Computed ionisation energy and band gap in a set of films with (100) faces

For 16 films with (100) faces, the ionisation energy and band gap were calculated with PBEsol, using ABINIT 10.8.3. The results are given in the following table.

```
crystal          crystal structure                    film  ionisation energy (eV)  band gap (eV)
Si5C(100)                     Imm2                   3.5 Å                    5.22            0.8
AlPO4(100)                     I-4                   7.6 Å                    8.47            3.7
Hg5TeSe2S2(100)               Imm2                   4.3 Å                    5.15            0.9
Ga5SbP4(100)                 I-4m2                   7.9 Å                    4.65            0.5
Sc2GeS4(100)                 I-4m2                   5.2 Å                    5.03            1.0
LiAgSe(100)                   P2_1                   8.2 Å                    5.09            1.6
SiGeO4(100)                   P2_1                   4.4 Å                    8.38            4.2
BaHCl(100)                       –  9 Å, Ba at the surface                    4.81            3.5
BaPbH2Cl2(100)                   –  9 Å, Pb at the surface                    4.96            2.1
AlGaO3(100)                   C2/m                  17.7 Å                    7.12            3.2
Li3ICl2(100)                I4/mmm                   3.9 Å                    5.44            3.5
BaCaH2Cl2(100)                   –  9 Å, Ca at the surface                    5.92            3.8
ScGaO3(100)                   C2/m                  18.8 Å                    6.49            3.5
HfTiO4(100)                     C2                   4.9 Å                    8.03            3.9
Al2Ga2InP5(100)               Imm2                   3.9 Å                    5.49            1.7
BaSrH2Cl2(100)                   –  9 Å, Sr at the surface                    5.54            3.8
```

A larger band gap mostly goes together with a higher ionisation energy in this table. Against the tendency, BaHCl(100) shows a larger band gap than Si5C(100) (3.5 eV against 0.8 eV) together with a lower ionisation energy (4.81 eV against 5.22 eV). Of all entries, SiGeO4(100) has the largest band gap (4.2 eV) and Ga5SbP4(100) the smallest (0.5 eV). The mean band gap is 3.7 eV among the 5 crystals that contain oxygen and 2.1 eV among the remainder.